Crystals of three elements and their calculated volume per atom, density, band gap and minimum optical phonon frequency

We calculated the volume per atom, density, band gap and minimum optical phonon frequency of 9 crystals of three elements using PBE+U as implemented in SIESTA, and the results are collected in the following table.

| crystal | structure | volume per atom (Å³) | density (g/cm³) | band gap (eV) | min. optical phonon at Γ (cm⁻¹) |
|---|---|---|---|---|---|
| ZrGeO4 | Cmmm | 11.6 | 5.4 | 1.03 | 118.2 |
| NaAuO2 | C2/m | 14.1 | 7.4 | 0.96 | 125.0 |
| K2NiO2 | I4/mmm | 20.5 | 2.7 | 2.41 | 91.8 |
| MgTiO3 | R3c | 10.7 | 3.7 | 3.46 | 235.4 |
| CoAgO2 | R-3m | 10.7 | 7.7 | 1.31 | −53.0 |
| ZrNF | half-Heusler | 11.8 | 5.8 | 3.11 | 258.4 |
| LiCoO2 | R-3m | 8.3 | 4.9 | 2.49 | 244.8 |
| HfNF | half-Heusler | 11.6 | 10.1 | 3.85 | 266.9 |
| TiSiO4 | Cmmm | 9.5 | 4.1 | 1.40 | 153.8 |

In general, a larger band gap goes along with a higher minimum optical phonon frequency in this set. Not all pairs follow the trend. For K2NiO2, the band gap is larger than for NaAuO2 (2.41 eV against 0.96 eV), while the minimum optical phonon frequency of K2NiO2 (91.8 cm⁻¹) is lower than that of NaAuO2 (125.0 cm⁻¹). The minimum optical phonon frequency is highest for HfNF (266.9 cm⁻¹) and lowest for CoAgO2 (−53.0 cm⁻¹).

Negative entries among the phonon frequencies in this table stand for imaginary modes, and their presence means that the corresponding structure is unstable in this form.